# Crystals of space group R3 that contain oxygen: lattice parameter c and effective hole mass

The table lists the lattice parameter c and effective hole mass of 8 crystals of space group R3 that contain oxygen, calculated with PBE in SIESTA 5.4.2.

| crystal | c (Å) | hole mass (mₑ) |
|---|---|---|
| Y2ScAlO6 | 13.6453 | 1.12 |
| KLiTa2O6 | 14.0360 | 1.62 |
| Sc2AlGaO6 | 13.8722 | 1.66 |
| AlGa2InO6 | 13.6309 | 1.68 |
| Sc2GaInO6 | 14.1797 | 2.13 |
| Cd2GeSnO6 | 13.6832 | 2.15 |
| ScGa3O6 | 13.8532 | 2.00 |
| ZrHfCd2O6 | 14.7699 | 1.60 |

The lattice parameter c is largest for ZrHfCd2O6 and smallest for AlGa2InO6, with values of 14.7699 Å and 13.6309 Å. We see no clear link between the effective hole mass and the lattice parameter c among these crystals. The mean lattice parameter c is 13.7161 Å for the 3 crystals that contain aluminium and 14.1044 Å for all others.